Calculations with PBE in VASP 6.6.1 gave the ionisation energy and band gap of 10 films that contain sulfur. These values are collected in the table. Before these calculations, the structures had been relaxed with PBEsol.

```
crystal           crystal structure                     film  ionisation energy (eV)  band gap (eV)
BaCu2S2(100)                 I4/mmm                    7.7 Å                    3.72            0.5
PbS(001)                  rock salt                   14.8 Å                    4.21            0.7
Sn2SeS(11-20)                  R-3m                    8.3 Å                    4.50            0.8
Ge5Te4S(010)                     Cm                    4.1 Å                    4.51            0.6
PdSeS(010)               P2_12_12_1                    8.6 Å                    4.80            0.2
AlTlSeS(11-20)                  R3m                    5.5 Å                    5.40            2.1
MgS(001)                          –  10 Å, Mg at the surface                    5.56            2.9
CdHg2S3(11-20)                 P3m1                    4.2 Å                    5.60            1.5
Mg2Si2SO5(100)                    –   12 Å, S at the surface                    5.86            2.5
MgZn2CdS4(11-20)               P3m1                    9.8 Å                    5.98            2.4
```

The ionisation energy ranges from 3.72 eV for BaCu2S2(100) to 5.98 eV for MgZn2CdS4(11-20). Where the band gap is larger, the ionisation energy is mostly higher too. PbS(001) and PdSeS(010) break the tendency. With 0.7 eV, the band gap of PbS(001) is larger than the 0.2 eV of PdSeS(010). Its ionisation energy, 4.21 eV, is lower than the 4.80 eV of PdSeS(010). 3 crystals in the table contain magnesium. Their mean ionisation energy is 5.80 eV. The others average 4.68 eV.